### Effective electron mass, minimum direct gap and effective hole mass for crystals of three elements

For 13 crystals of three elements, VASP calculations at the AM05 level give the effective electron mass, minimum direct gap and effective hole mass shown below. Before these calculations, each structure was relaxed with PBE. Unlike the other columns, mean atomic mass is taken from the formula rather than calculated.

```
crystal	mean atomic mass (u)	electron mass (mₑ)	minimum direct gap (eV)	hole mass (mₑ)
AlIn2N3 (P3m1)	49.8	0.1	0.34	0.2
Al4GaAs5 (Imm2)	55.2	0.1	1.35	0.2
Cd6SeS5 (P3m1)	76.1	0.1	0.70	0.4
Pb3SeS2 (Imm2)	127.4	0.2	0.46	0.2
Zn6SeS5 (P3m1)	52.6	0.2	1.48	0.4
AlB5P6 (Cm)	22.2	0.3	1.35	0.3
Ge2N2O (Cmc2_1)	37.9	0.3	2.67	1.5
Zr2Sn3O10 (Cmmm)	46.6	0.4	2.17	1.8
Si2GeN4 (Pm)	26.4	0.4	3.47	1.2
YAl4N5 (Immm)	26.7	0.4	1.77	0.4
Ba2MgF6 (P-3m1)	45.9	0.5	5.63	6.9
ScInN2 (R-3m)	46.9	0.7	2.31	0.4
TaVO5 (Cm)	44.6	3.4	1.72	2.2
```

By and large, the crystals with the larger effective hole mass are also those with the larger minimum direct gap. Against this tendency, the effective hole mass of TaVO5 exceeds that of Si2GeN4 (2.2 mₑ against 1.2 mₑ), while its minimum direct gap is smaller: 1.72 eV against 3.47 eV. For the 3 crystals that contain selenium, the mean minimum direct gap comes to 0.88 eV. The remaining crystals give 2.28 eV.